Fermi velocity and density of states near the Fermi level for crystals of two elements

Below are the Fermi velocity and density of states near the Fermi level of 15 crystals of two elements. These were computed, not measured. We used r2SCAN as run in VASP 6.6.1. We did not relax the structures here. That had been done earlier with LDA. No calculation was needed for the mean atomic mass. The formula fixed it.

```json
[
  {"crystal": "SmTe", "structure": "NiAs type", "mean Fermi velocity (×10⁵ m/s)": 0.5, "mean atomic mass (u)": 139, "DOS within 0.2 eV of the Fermi level (states/eV per atom)": 2.35},
  {"crystal": "CoRh", "structure": "Pmmn", "mean Fermi velocity (×10⁵ m/s)": 3.3, "mean atomic mass (u)": 81, "DOS within 0.2 eV of the Fermi level (states/eV per atom)": 0.89},
  {"crystal": "Pd3Sn", "structure": "P-6m2", "mean Fermi velocity (×10⁵ m/s)": 4.3, "mean atomic mass (u)": 109, "DOS within 0.2 eV of the Fermi level (states/eV per atom)": 0.65},
  {"crystal": "PtRh", "structure": "R-3m", "mean Fermi velocity (×10⁵ m/s)": 4.6, "mean atomic mass (u)": 149, "DOS within 0.2 eV of the Fermi level (states/eV per atom)": 1.54},
  {"crystal": "TiMo", "structure": "Cmmm", "mean Fermi velocity (×10⁵ m/s)": 4.9, "mean atomic mass (u)": 72, "DOS within 0.2 eV of the Fermi level (states/eV per atom)": 1.04},
  {"crystal": "PtIr", "structure": "R-3m", "mean Fermi velocity (×10⁵ m/s)": 5.2, "mean atomic mass (u)": 194, "DOS within 0.2 eV of the Fermi level (states/eV per atom)": 1.23},
  {"crystal": "NiSi2", "structure": "fluorite", "mean Fermi velocity (×10⁵ m/s)": 6.7, "mean atomic mass (u)": 38, "DOS within 0.2 eV of the Fermi level (states/eV per atom)": 0.27},
  {"crystal": "MnSe", "structure": "rock salt", "mean Fermi velocity (×10⁵ m/s)": 6.7, "mean atomic mass (u)": 67, "DOS within 0.2 eV of the Fermi level (states/eV per atom)": 0.36},
  {"crystal": "ReW3", "structure": "R-3m", "mean Fermi velocity (×10⁵ m/s)": 7.1, "mean atomic mass (u)": 184, "DOS within 0.2 eV of the Fermi level (states/eV per atom)": 0.63},
  {"crystal": "PbC", "structure": "NiAs type", "mean Fermi velocity (×10⁵ m/s)": 7.5, "mean atomic mass (u)": 110, "DOS within 0.2 eV of the Fermi level (states/eV per atom)": 0.43},
  {"crystal": "CoSi2", "structure": "fluorite", "mean Fermi velocity (×10⁵ m/s)": 8.0, "mean atomic mass (u)": 38, "DOS within 0.2 eV of the Fermi level (states/eV per atom)": 0.31},
  {"crystal": "NbW", "structure": "Cmmm", "mean Fermi velocity (×10⁵ m/s)": 8.1, "mean atomic mass (u)": 138, "DOS within 0.2 eV of the Fermi level (states/eV per atom)": 0.57},
  {"crystal": "GePb", "structure": "R-3m", "mean Fermi velocity (×10⁵ m/s)": 9.7, "mean atomic mass (u)": 140, "DOS within 0.2 eV of the Fermi level (states/eV per atom)": 0.43},
  {"crystal": "HgPd", "structure": "P4/mmm", "mean Fermi velocity (×10⁵ m/s)": 10.4, "mean atomic mass (u)": 154, "DOS within 0.2 eV of the Fermi level (states/eV per atom)": 0.24},
  {"crystal": "Au3Sn", "structure": "P-6m2", "mean Fermi velocity (×10⁵ m/s)": 12.0, "mean atomic mass (u)": 177, "DOS within 0.2 eV of the Fermi level (states/eV per atom)": 0.30}
]
```

Of all the crystals, Au3Sn reached the highest Fermi velocity: 12.0 ×10⁵ m/s. SmTe had the lowest Fermi velocity: 0.5 ×10⁵ m/s. A higher Fermi velocity generally went with a lower density of states near the Fermi level. This was a tendency, not a strict rule.

An exception appeared with NbW. Its Fermi velocity of 8.1 ×10⁵ m/s exceeded the 6.7 ×10⁵ m/s of NiSi2. Its density of states near the Fermi level of 0.57 states/eV per atom was nonetheless higher than that of NiSi2, which was 0.27 states/eV per atom. Likewise, PtIr did not follow the pattern when set against Pd3Sn. Its Fermi velocity was higher: 5.2 ×10⁵ m/s compared with 4.3 ×10⁵ m/s. Its density of states near the Fermi level was nevertheless higher: 1.23 states/eV per atom compared with 0.65 states/eV per atom.